The table lists density and volume per atom for 13 crystals that contain sulfur, calculated with MACE-MPA-0 in MACE. Unlike the other columns, the mean atomic mass is fixed by the formula alone.

```
crystal       structure  density (g/cm³)  mean atomic mass (u)  volume per atom (Å³)
ZnPbS2             R-3m            6.561                  84.2                  21.3
HgTe4S             Pmmn            6.504                 123.8                  31.6
Cu2HgPbSeS3          Cm            6.241                  88.8                  23.6
KPt2S3             R-3m            6.119                  87.6                  23.8
ZrHf2S6           P-3m1            5.827                  71.2                  20.3
CdSnS2             R-3m            5.341                  73.8                  22.9
Cu2HgGeS4           I-4            5.327                  66.1                  20.6
NaLiTa2S6            R3            4.629                  58.4                  21.0
Al2Ga2Bi2S9        Pbam            4.219                  60.0                  23.6
Mn2BeSeS2          P3m1            3.639                  43.7                  19.9
Mg3Cd3SeS5         P31m            3.544                  54.1                  25.4
MgZn3S4              Cm            3.451                  43.6                  21.0
Na10In2Se3S5         P1            2.804                  42.8                  25.4
```

- ZnPbS2 has the highest density in the table (6.561 g/cm³), and Na10In2Se3S5 has the lowest density (2.804 g/cm³).
- A higher mean atomic mass generally goes with a higher density here, though not in every case.
- An exception: Cu2HgPbSeS3 has a higher mean atomic mass than ZnPbS2 (88.8 u against 84.2 u), yet its density is lower (6.241 g/cm³ against 6.561 g/cm³).
- Cu2HgPbSeS3 has the heavier atoms but is still the less dense of the two, because its atoms take up more room: 23.6 Å³ per atom against 21.3 Å³ for ZnPbS2.

Such calculations cannot tell whether all of these crystals can be prepared. Some of them are known only on paper.